Below you find the transverse speed of sound, density, volume per atom and Young's modulus of 14 crystals that contain gallium. None of these values were measured. They were calculated with PET-OMAD-S in UPET 0.3.1.

\begin{tabular}{lrrrr}
\hline
crystal & transverse speed of sound (km/s) & density (g/cm³) & volume per atom (Å³) & Young's modulus (GPa) \\
\hline
GaInCdTe4 (I-4) & 1.7 & 5.9 & 32.59 & 41.45 \\
GaIn3Te4 (Pmmm) & 1.6 & 6.9 & 27.96 & 48.21 \\
GaIn3Te3Se (Cm) & 1.6 & 6.8 & 26.80 & 48.34 \\
AlGa2Cu3S6 (C2/m) & 2.3 & 4.1 & 18.69 & 57.49 \\
AlGaIn3Sb5 (Pm) & 2.1 & 5.4 & 32.19 & 59.10 \\
Ga2In4Sb3P3 (P3m1) & 2.2 & 5.3 & 27.81 & 64.65 \\
AlGaInP3 (Imm2) & 3.1 & 3.8 & 21.89 & 93.85 \\
Ga6SbAs2P3 (C2) & 2.8 & 4.9 & 22.20 & 99.40 \\
Ga2AsP (P-4m2) & 2.9 & 4.8 & 21.37 & 102.96 \\
Ga3In2AsN6 (P3m1) & 2.7 & 6.2 & 13.24 & 122.38 \\
Ga7BP8 (Pm) & 3.6 & 4.1 & 18.79 & 132.26 \\
Al4GaIn2N7 (Imm2) & 4.1 & 5.0 & 11.90 & 219.06 \\
Al2GaInN4 (Pm) & 4.2 & 5.2 & 11.85 & 232.49 \\
GaBPN (P3m1) & 5.0 & 4.5 & 11.69 & 267.50 \\
\hline
\end{tabular}

A pattern appears when we sort by transverse speed of sound. As the transverse speed of sound becomes higher, the Young's modulus mostly becomes higher. Some crystals may break the pattern. The trend has exceptions, and AlGaInP3 and Ga3In2AsN6 are one example. AlGaInP3 has a higher transverse speed of sound than Ga3In2AsN6 (3.1 km/s versus 2.7 km/s). Still, the Young's modulus of AlGaInP3 is lower (93.85 GPa versus 122.38 GPa). Now split the table into two groups. 4 crystals contain nitrogen. Their mean transverse speed of sound is 4.0 km/s. The remaining crystals have a mean transverse speed of sound of 2.4 km/s.